Using GPAW, the density of states near the Fermi level and mean nearest-neighbour distance of 11 crystals that contain palladium were calculated with r2SCAN. The results are set out in the table below. The column for mean atomic mass is included for comparison. It is fixed by the formula rather than obtained from the calculations.

\begin{tabular}{lrrrr}
\hline
crystal & structure & DOS within 0.2 eV of the Fermi level (states/eV per atom) & mean nearest-neighbour distance (Å) & mean atomic mass (u) \\
\hline
BaCaPd4Bi4 & I4/mmm & 0.43 & 2.950 & 143.9 \\
HfPd & CsCl type & 0.86 & 2.869 & 142.5 \\
InAu2PdSn4 & P2/m & 0.40 & 2.759 & 136.3 \\
TlPd6BBi & P-6 & 0.34 & 2.525 & 118.1 \\
NbPd3 & I4/mmm & 0.46 & 2.764 & 103.0 \\
LaGa2Pd2 & I4/mmm & 0.75 & 2.689 & 98.2 \\
Pd3PtSi4 & Pm & 0.23 & 2.432 & 78.3 \\
Ti2TaPd3Si3 & Amm2 & 0.44 & 2.501 & 75.6 \\
Sc2ZnPd & Heusler & 0.59 & 2.872 & 65.4 \\
CoPdSi & P6\_3/mmc & 0.60 & 2.416 & 64.5 \\
PdO & rock salt & 0.62 & 2.254 & 61.2 \\
\hline
\end{tabular}

There is a tendency for mean atomic mass and mean nearest-neighbour distance to go together: a higher mean atomic mass generally comes with a larger mean nearest-neighbour distance. Compare TlPd6BBi with Sc2ZnPd. The mean atomic mass of TlPd6BBi is 118.1 u, that of Sc2ZnPd 65.4 u, and yet the mean nearest-neighbour distance of TlPd6BBi (2.525 Å) is smaller than that of Sc2ZnPd (2.872 Å). No crystal in the table exceeds BaCaPd4Bi4 in mean nearest-neighbour distance, which reaches 2.950 Å there, and none falls below PdO, at 2.254 Å.